**Crystals with the Heusler structure: density of states near the Fermi level, maximum zone-centre phonon frequency without LO shift and lattice parameter a**

The table below lists the density of states near the Fermi level, maximum zone-centre phonon frequency without LO shift and lattice parameter a of 13 crystals with the Heusler structure, all of which I calculated with PBE in VASP.

| crystal | DOS within 0.2 eV of the Fermi level (states/eV per atom) | max. phonon at Γ, no LO shift (cm⁻¹) | a (Å) |
|---|---|---|---|
| Ni2RuGe | 1.3 | 185.6 | 5.851 |
| ScCd2Ru | 1.2 | 209.8 | 6.695 |
| ScZn2Ru | 1.1 | 248.6 | 6.292 |
| V2RuRe | 1.0 | 239.8 | 6.041 |
| ScAg2Au | 0.7 | 193.6 | 6.668 |
| Sc2PdPt | 0.7 | 240.7 | 6.615 |
| MgInNi2 | 0.6 | 272.0 | 6.192 |
| Sc2ZnPt | 0.6 | 228.7 | 6.640 |
| LiPd2As | 0.5 | 347.8 | 6.147 |
| Li2LaAl | 0.3 | 322.6 | 6.983 |
| LiInAg2 | 0.3 | 278.3 | 6.642 |
| LiGaAg2 | 0.3 | 319.1 | 6.377 |
| Li2MgPb | 0.3 | 306.0 | 6.825 |

A mean density of states near the Fermi level of 1.1 states/eV per atom for the 4 crystals that contain ruthenium stands against a mean of 0.5 states/eV per atom for all others. A higher density of states near the Fermi level mostly goes with a lower maximum zone-centre phonon frequency without LO shift in this table. Compare ScZn2Ru and Sc2ZnPt. Although the density of states near the Fermi level of ScZn2Ru (1.1 states/eV per atom) is higher than that of Sc2ZnPt (0.6 states/eV per atom), the maximum zone-centre phonon frequency without LO shift of ScZn2Ru (248.6 cm⁻¹) is higher than that of Sc2ZnPt (228.7 cm⁻¹).